Calculations with PET-OMAD-S in UPET 0.3.1 gave the Grüneisen parameter and linear thermal expansion coefficient at 300 K shown here for 13 crystals of two elements.

| crystal | structure | Grüneisen parameter at 300 K | linear thermal expansion at 300 K (×10⁻⁶/K) |
|---|---|---|---|
| InP | P4_2/mnm | 0.4 | 4 |
| GaP | wurtzite | 0.8 | 6 |
| HfB | rock salt | 1.7 | 7 |
| NbC | NiAs type | 1.7 | 5 |
| Ta3Nb | P4/mmm | 1.8 | 8 |
| Mg3As2 | C2/m | 1.6 | 18 |
| NbB | Cmcm | 1.5 | 6 |
| TiN | zinc blende | 0.6 | 3 |
| TiO | NiAs type | 1.9 | 10 |
| SiGe | P3m1 | 0.5 | 4 |
| BeAu | CsCl type | 2.7 | 18 |
| NiCu3 | P-6m2 | 2.0 | 14 |
| Si3Ge | Fmm2 | 0.5 | 4 |

Where the linear thermal expansion coefficient at 300 K is larger, the Grüneisen parameter is mostly larger as well. The tendency does not hold in every case. Compare Mg3As2 and Ta3Nb: the former has the larger linear thermal expansion coefficient at 300 K (18 ×10⁻⁶/K against 8 ×10⁻⁶/K), but its Grüneisen parameter is smaller (1.6 against 1.8). A further exception is InP: its linear thermal expansion coefficient at 300 K is larger than that of TiN (4 ×10⁻⁶/K against 3 ×10⁻⁶/K), yet its Grüneisen parameter is smaller (0.4 against 0.6).